### Calculated band gap, electron affinity and ionisation energy of films that contain titanium

The band gap, electron affinity and ionisation energy of 7 films that contain titanium are listed in the table below. All values were calculated with r2SCAN+rVV10 in VASP. The geometries used here had been obtained beforehand by relaxation with PBEsol.

| crystal | crystal structure | film | band gap (eV) | electron affinity (eV) | ionisation energy (eV) |
|---|---|---|---|---|---|
| SrMgTi2O6(0001) | – | 9 Å, Sr at the surface | 2.9 | 0.41 | 3.353 |
| TiGe2O6(001) | C2 | 17.3 Å | 4.2 | 4.54 | 8.749 |
| HfTiO4(100) | I-4m2 | 7.8 Å | 3.4 | 3.71 | 7.149 |
| MgTi2GeO6(0001) | – | 9 Å, Ge at the surface | 2.7 | 3.78 | 6.516 |
| MgTi2SnO6(0001) | – | 9 Å, Sn at the surface | 3.2 | 3.03 | 6.209 |
| TiO2(001) | C2/m | 12.5 Å | 3.0 | 4.26 | 7.265 |
| MgTiO3(0001) | – | 9 Å, Mg at the surface | 4.1 | 2.22 | 6.346 |

Values of the ionisation energy range from 3.353 eV for SrMgTi2O6(0001) to 8.749 eV for TiGe2O6(001). In most cases, the ionisation energy is higher where the electron affinity is larger. An exception to this tendency is provided by MgTi2GeO6(0001) and HfTiO4(100): MgTi2GeO6(0001) has the larger electron affinity of the two (3.78 eV against 3.71 eV), yet its ionisation energy (6.516 eV) is lower than that of HfTiO4(100) (7.149 eV).